This table gives the band gaps of 13 crystals of space group Pmn2_1. The values come from LDA calculations run in FLEUR. These calculations start from structures relaxed with PBEsol. The mean atomic mass follows directly from the formula of each crystal.

```
crystal,mean atomic mass (u),band gap (eV)
NiIrGe2,99,0.0
GePbSeS,98,0.3
HfMoN,96,0.0
NiPtSiGe,89,0.0
In2SeS,85,0.5
Mg2TeSe,64,1.8
TiNiGe2,63,0.0
GaAlAs2,62,1.0
FeNiSi2,43,0.0
Al2SeS,41,1.7
GaAlP2,40,1.4
GaAlN2,31,3.0
MgZnO2,30,1.8
```

In the series GaAlN2 3.0 eV, GaAlP2 1.4 eV, GaAlAs2 1.0 eV, only one element changes, moving down its group. The band gap decreases every time. The band gap and the mean atomic mass tend to move in opposite directions. Where the band gap is larger, the mean atomic mass is mostly lower.

In2SeS and FeNiSi2 go against this tendency. In2SeS has the larger band gap of the two (0.5 eV against 0.0 eV). Yet its mean atomic mass is higher (85 u against 43 u). A mean band gap of 1.8 eV holds for the 4 crystals that contain aluminium. The remaining crystals give a mean of 0.5 eV.